The density, volume per atom and shortest interatomic distance of 10 crystals of two elements were calculated with PBE. The program was the unnamed code. The results are in the table. Unlike the other values, the mean atomic mass follows directly from the formula.

| crystal | density (g/cm³) | volume per atom (Å³) | shortest distance (Å) | mean atomic mass (u) |
|---|---|---|---|---|
| Ga2O3 (Cc) | 4.28 | 14.6 | 1.80 | 37 |
| Cr2C (P4/nmm) | 6.98 | 9.2 | 2.05 | 39 |
| Mg2C (Pn-3m) | 1.78 | 18.9 | 2.10 | 20 |
| CoO (rock salt) | 6.49 | 9.7 | 2.12 | 37 |
| AlFe (CsCl type) | 5.79 | 11.9 | 2.49 | 41 |
| Mg2Ge (antifluorite) | 3.04 | 22.1 | 2.78 | 40 |
| NbAs (CsCl type) | 8.36 | 16.7 | 2.79 | 84 |
| GaSb (rock salt) | 6.52 | 24.4 | 2.90 | 96 |
| NaI (rock salt) | 3.58 | 34.8 | 3.26 | 75 |
| BiSb (CsCl type) | 9.30 | 29.5 | 3.37 | 165 |

Sort the crystals by shortest interatomic distance. The mean atomic mass then mostly grows as well. So a larger shortest interatomic distance tends to mean a higher mean atomic mass. Compare Mg2C and Ga2O3. The shortest interatomic distance is larger for Mg2C, 2.10 Å against 1.80 Å. Still, the mean atomic mass of Mg2C is lower, 20 u against 37 u. BiSb has the largest shortest interatomic distance in the table, 3.37 Å. The smallest shortest interatomic distance belongs to Ga2O3, with 1.80 Å.